### Calculated mean nearest-neighbour distance and formation energy for crystals of space group P3m1 that contain tellurium

For 7 crystals of space group P3m1 that contain tellurium, the mean nearest-neighbour distance and formation energy were calculated with PBE+D3(BJ). The calculations were done in VASP. The table shows the results. Unlike the other values, the mean atomic mass is not a result of the calculations. It is taken from the formula.

```
crystal,mean atomic mass (u),mean nearest-neighbour distance (Å),formation energy (eV/atom)
Mo4TeSe3S4,73.0,2.462,-0.764
Mo4TeSe4S3,77.0,2.483,-0.727
ZrSn4TeSe9,93.6,2.738,-0.526
WTeS,114.5,2.547,-0.438
W4Te3Se5,126.1,2.588,-0.346
Sn3Te2S4,82.2,2.689,-0.326
BiSb5Te6,131.9,3.032,-0.127
```

The highest formation energy in the table belongs to BiSb5Te6 (-0.127 eV/atom). The lowest formation energy belongs to Mo4TeSe3S4 (-0.764 eV/atom). Most crystals with a higher mean atomic mass also show a higher formation energy. This does not have to hold for every pair. Comparing WTeS and Sn3Te2S4 shows an exception. The mean atomic mass is higher for WTeS (114.5 u) than for Sn3Te2S4 (82.2 u). The formation energy, however, is lower for WTeS (-0.438 eV/atom) than for Sn3Te2S4 (-0.326 eV/atom).